Each row of the table is one of 12 crystals of space group C2/m. The columns give the volume per atom, formation energy and density. All entries were obtained with SevenNet-0 in SevenNet.

```
crystal     volume per atom (Å³)  formation energy (eV/atom)  density (g/cm³)
NaLiMgGeO4                10.054                      −2.050            3.940
Ti3Al2Ga                  16.006                      −0.487            4.622
AlWS4                     19.864                      −0.674            4.724
YSc2N3                    12.664                      −1.842            4.826
As4N3F3                   13.561                      −0.345            4.882
Ge3SnO8                   10.416                      −1.641            6.172
TiCu                      14.670                      −0.077            6.306
HfO2                      14.713                      −3.552            7.918
MnFe6                     11.185                      −0.003            8.271
Rh3Te4                    22.544                      −0.403            8.619
RhRu2                     14.060                       0.011           12.009
Ni2PtRh2Ru                13.319                       0.041           12.870
```

In most pairs of crystals, the one with the higher formation energy also has the higher density. Ti3Al2Ga does not fit this pattern when set beside HfO2. Its formation energy is higher, −0.487 eV/atom against −3.552 eV/atom. Its density is lower, 4.622 g/cm³ against 7.918 g/cm³.

Taken together, the 3 crystals that contain rhodium average 11.166 g/cm³ in density. The remaining crystals average 5.740 g/cm³. No crystal in the table exceeds the density of Ni2PtRh2Ru, which is 12.870 g/cm³. None falls below that of NaLiMgGeO4, which is 3.940 g/cm³.